### Mean nearest-neighbour distance and electronic permittivity for a set of crystals that contain zinc

The mean nearest-neighbour distance and electronic permittivity given here for 11 crystals that contain zinc came from r2SCAN calculations run in the unnamed plane-wave code.

| crystal | mean nearest-neighbour distance (Å) | electronic relative permittivity |
|---|---|---|
| Zn2Si2AsP3 (C2) | 2.295 | 9.8 |
| Zn2AlAgS3O (Cm) | 2.096 | 5.3 |
| MgZnSiGeP4 (I-4) | 2.317 | 9.0 |
| ZnBeCdTe3 (Cc) | 2.550 | 7.5 |
| Zn2TeSe (P-4m2) | 2.523 | 7.2 |
| ZnBe3Se4 (P-43m) | 2.276 | 5.8 |
| Zn2CdC3N6 (C2/m) | 1.480 | 4.4 |
| ZnAl2Se4 (I-4) | 2.410 | 5.6 |
| Zn2SiGeN4 (P2_1) | 1.820 | 4.9 |
| Zn4SiGe3N8 (P1) | 1.853 | 5.1 |
| ZnS (R3m) | 2.333 | 5.4 |

The electronic permittivity ranged from 4.4 for Zn2CdC3N6 to 9.8 for Zn2Si2AsP3. A larger mean nearest-neighbour distance tended to go with a higher electronic permittivity in this table. Zn2TeSe and Zn2Si2AsP3 did not fit this. The mean nearest-neighbour distance of Zn2TeSe was larger (2.523 Å against 2.295 Å), but its electronic permittivity, 7.2, was lower than the 9.8 of Zn2Si2AsP3. Averaged over the 3 crystals that contain nitrogen, the electronic permittivity was 4.8. For the remaining crystals the mean was 7.0.